Comparing density of states near the Fermi level and formation energy across crystals that contain tin

For 11 crystals that contain tin, the density of states near the Fermi level and formation energy were calculated with PBEsol. The calculations were done in Quantum ESPRESSO 7.5. The table shows the results. The mean atomic mass depends only on the chemical formula. It is therefore not a calculated property.

```
crystal            mean atomic mass (u)  DOS within 0.2 eV of the Fermi level (states/eV per atom)  formation energy (eV/atom)
CdSnPbTe4 (R3m)                     136                                                       0.55                       −0.21
Si2GeSnC2 (Imm2)                     45                                                       0.25                        0.20
MgIn2SnO6 (P-6m2)                    47                                                       0.26                       −1.74
HgSnTeSe (R3m)                      131                                                       0.40                       −0.22
GeSn5C4 (R3m)                        71                                                       0.31                        0.76
MnSn (P2_13)                         87                                                       0.57                        0.12
HgSn4S5 (I4/mmm)                     84                                                       0.23                       −0.39
SnPb (CsCl type)                    163                                                       0.61                        0.04
NiAu2Sn (Heusler)                   143                                                       0.59                        0.04
CuAu3Sn4 (P-3m1)                    141                                                       0.35                       −0.18
Ge3Sn (P3m1)                         84                                                       0.10                        0.06
```

Most crystals with a higher density of states near the Fermi level also show a higher mean atomic mass. This does not have to hold for every pair. One exception can be seen when MnSn is compared with CuAu3Sn4. MnSn has the higher density of states near the Fermi level, 0.57 states/eV per atom against 0.35 states/eV per atom. But its mean atomic mass is lower, 87 u against 141 u. MgIn2SnO6 and Ge3Sn are another exception. MgIn2SnO6 has the higher density of states near the Fermi level, with 0.26 states/eV per atom against 0.10 states/eV per atom. Still, its mean atomic mass of 47 u is lower than the 84 u of Ge3Sn. I split the table into two groups. The 3 crystals that contain germanium have a mean density of states near the Fermi level of 0.22 states/eV per atom. For the rest, the mean is 0.45 states/eV per atom. Among these crystals, the density of states near the Fermi level is highest for SnPb, with 0.61 states/eV per atom. It is lowest for Ge3Sn, with 0.10 states/eV per atom.